### Table of change in volume per atom, density of states near the Fermi level and distance to the site's neighbours for point defects in crystals that contain rhenium

Using GPAW and r2SCAN, we obtained the change in volume per atom, density of states near the Fermi level and distance to the site's neighbours of 8 point defects in crystals that contain rhenium, listed in the table that follows.

```
crystal,crystal structure,defect,change in volume (%),DOS within 0.4 eV of the Fermi level (states/eV per atom),mean distance to neighbours (Å)
Ti2ReB2,P4/mbm,25% F,3.9,0.3,2.010
RuRe2B2,P4/mbm,25% W,1.0,0.5,2.649
ReB2,P6_3/mmc,25% Mo,1.1,0.3,2.306
ReW,Cmmm,25% Mn,-2.2,0.7,2.693
HfReSi,P-62m,16.7% Ga,0.8,0.4,2.714
NbReSi,P-62m,16.7% Ge,1.5,0.6,2.512
Re3MoTe4S4,R3m,"Br-doped, cell of 24 atoms",0.6,0.2,2.516
ReMoTe2S2,Imm2,25% As,-1.9,0.3,2.653
```

- The change in volume per atom ranges from -2.2 % for ReW with 25% Mn to 3.9 % for Ti2ReB2 with 25% F.
- As a rule, though not a strict one, the change in volume per atom decreases as the distance to the site's neighbours increases.
- Compare HfReSi with 16.7% Ga and ReMoTe2S2 with 25% As. HfReSi with 16.7% Ga has the larger distance to the site's neighbours, 2.714 Å against 2.653 Å, yet the change in volume per atom of HfReSi with 16.7% Ga, at 0.8 %, is larger than the -1.9 % of ReMoTe2S2 with 25% As.
- With a nearly equal distance to the site's neighbours (2.649 Å versus 2.653 Å), RuRe2B2 with 25% W and ReMoTe2S2 with 25% As still have a markedly different change in volume per atom, 1.0 % versus -1.9 %.
- Of the crystals listed, 3 contain boron. Their change in volume per atom averages 2.0 %, against -0.2 % for the remaining ones.